# Crystals that contain nitrogen: minimum optical phonon frequency, bulk modulus, elastic constant C13 and Debye temperature

This table lists the minimum optical phonon frequency, bulk modulus, elastic constant C13 and Debye temperature of 10 crystals that contain nitrogen. All values were calculated with PET-OMat-S in UPET.

```
crystal	min. optical phonon at Γ (cm⁻¹)	bulk modulus (GPa)	C13 (GPa)	elastic Debye temperature (K)
In8AsN7 (R3)	60	98.3	73.22	336.75
Hf3C2N (I4/mmm)	132	245.1	106.53	531.37
HfTiNbN3 (P3m1)	112	264.2	212.49	556.06
TiTaN2 (P-3m1)	166	279.4	218.19	578.46
HfTiCrN3 (I4mm)	116	240.2	127.52	587.99
WSiN2 (P3m1)	177	278.2	116.65	612.93
Sc2AlInN4 (R-3m)	109	195.1	88.48	667.47
AlWN2 (P-3m1)	205	309.3	150.38	678.17
Sc4InN5 (I4/m)	165	183.5	109.14	725.93
Li12CrMoN8 (P-4m2)	162	83.4	32.65	780.08
```

The highest bulk modulus here is that of AlWN2, 309.3 GPa, and the lowest is that of Li12CrMoN8, 83.4 GPa. Across the table, a higher bulk modulus tends to go with a higher elastic constant C13.

Hf3C2N and HfTiCrN3 go against this tendency. Hf3C2N has the higher bulk modulus of the two (245.1 GPa against 240.2 GPa), yet its elastic constant C13 (106.53 GPa) is lower than that of HfTiCrN3 (127.52 GPa). If you separate the 3 crystals that contain indium from the others, their mean bulk modulus is 159.0 GPa, against 242.8 GPa for the remainder.